Below are surface energy, ionisation energy and minimum direct gap of 10 films that contain phosphorus. The values come from PBE calculations run in VASP.

```
crystal            crystal structure    film  surface energy (J/m²)  ionisation energy (eV)  minimum direct gap (eV)
In3SbP2(100)                   I-4m2   4.4 Å                   0.36                     4.7                     1.02
GaInP2(100)                   Pmn2_1   4.0 Å                   0.45                     5.7                     2.03
Ga5As2P3(100)                  I-4m2   4.0 Å                   0.50                     5.3                     1.73
In5As2P3(100)                   Imm2   6.4 Å                   0.56                     5.1                     0.86
Ga4InAs2P3(11-20)                R3m   6.0 Å                   0.60                     5.2                     0.68
BaYbPBr(11-20)                   R3m   6.7 Å                   0.62                     3.1                     0.76
B2SbP(11-20)                    P3m1   6.9 Å                   0.79                     4.8                     0.86
Al2GaP3(010)                      Cc   5.8 Å                   0.87                     5.6                     0.48
AlP(110)                 zinc blende   5.8 Å                   0.95                     5.6                     0.58
RuP4(001)                        P-1  18.8 Å                   1.40                     5.1                     0.46
```

Minimum direct gap is largest for GaInP2(100), at 2.03 eV, and smallest for RuP4(001), at 0.46 eV. As a rule, the minimum direct gap is smaller in crystals whose surface energy is higher. Compare B2SbP(11-20) and Ga4InAs2P3(11-20): surface energy is 0.79 J/m² and 0.60 J/m², minimum direct gap is 0.86 eV and 0.68 eV. So B2SbP(11-20) has the higher surface energy but the larger minimum direct gap. Averaged over the 4 crystals that contain gallium, minimum direct gap is 1.23 eV. Over the remaining crystals it is 0.76 eV.